Films that contain carbon: calculated density of states near the Fermi level and work function

Below are the calculated density of states near the Fermi level and work function of 7 films that contain carbon. All values come from PW91 calculations in SIESTA. Structural relaxation was done separately, with PBE, before these calculations.

```
crystal          crystal structure    film  DOS within 0.2 eV of the Fermi level (states/eV per atom)  work function (eV)
Hf5NbC6(010)                  C2/m   9.8 Å                                                       0.34               2.906
Zr4TiC5(100)                  C2/m  19.0 Å                                                       0.29               2.962
Ti2CN(110)                  P4/mmm   6.4 Å                                                       0.32               3.438
ZrTiC2(110)                 P4/mmm   6.8 Å                                                       0.27               3.850
SiGe4C3(11-20)                P3m1   5.0 Å                                                       0.27               4.495
Si2GeC(11-20)                  R3m   7.1 Å                                                       0.20               4.572
Si2Ge3C3(11-20)               P3m1   8.2 Å                                                       0.25               4.576
```

The highest density of states near the Fermi level belongs to Hf5NbC6(010) (0.34 states/eV per atom). The lowest belongs to Si2GeC(11-20) (0.20 states/eV per atom). In general, the density of states near the Fermi level is lower where the work function is larger. Ti2CN(110) and Zr4TiC5(100) run against this tendency. The work function is 3.438 eV for Ti2CN(110) and 2.962 eV for Zr4TiC5(100), but the density of states near the Fermi level of Ti2CN(110), 0.32 states/eV per atom, is higher than that of Zr4TiC5(100), 0.29 states/eV per atom.